This table collects the minimum optical phonon frequency, elastic constant C44 and Debye temperature of 14 crystals of space group P3m1. Each value was calculated in CP2K with PBE.

```
crystal     min. optical phonon at Γ (cm⁻¹)  C44 (GPa)  elastic Debye temperature (K)
CdHg2Te2Se                               19       11.1                          140.4
Al2InBi3                                 23       17.1                          174.3
GePb2C                                   32       18.7                          176.7
ZnCd2S3                                  40       17.6                          245.3
In2AsP                                   45       22.6                          254.5
GaAlSb2                                  68       22.5                          260.1
GeSn2C                                   51       31.9                          284.0
LuYO3                                   117       79.2                          328.0
Si2Ge3Sn                                 52       39.5                          353.4
Al3CuPt                                 117       67.4                          412.2
B3BiSbAs                                 71       74.2                          434.7
WMoSiC                                  164      209.6                          552.7
B3SbAsP                                 105      102.8                          640.7
SiSnC2                                   88       98.1                          653.7
```

The Debye temperature ranges from 140.4 K for CdHg2Te2Se to 653.7 K for SiSnC2. For most pairs of crystals, the one with the higher Debye temperature also has the higher elastic constant C44. The comparison of Al3CuPt with LuYO3 departs from the trend: the Debye temperature is 412.2 K for Al3CuPt and 328.0 K for LuYO3, but the elastic constant C44 is 67.4 GPa and 79.2 GPa, so Al3CuPt has the lower value. SiSnC2 and WMoSiC form a further exception: the higher Debye temperature belongs to SiSnC2 (653.7 K compared with 552.7 K), yet its elastic constant C44 is lower (98.1 GPa compared with 209.6 GPa).

These calculations leave open whether every crystal listed can be made, and several exist only on paper.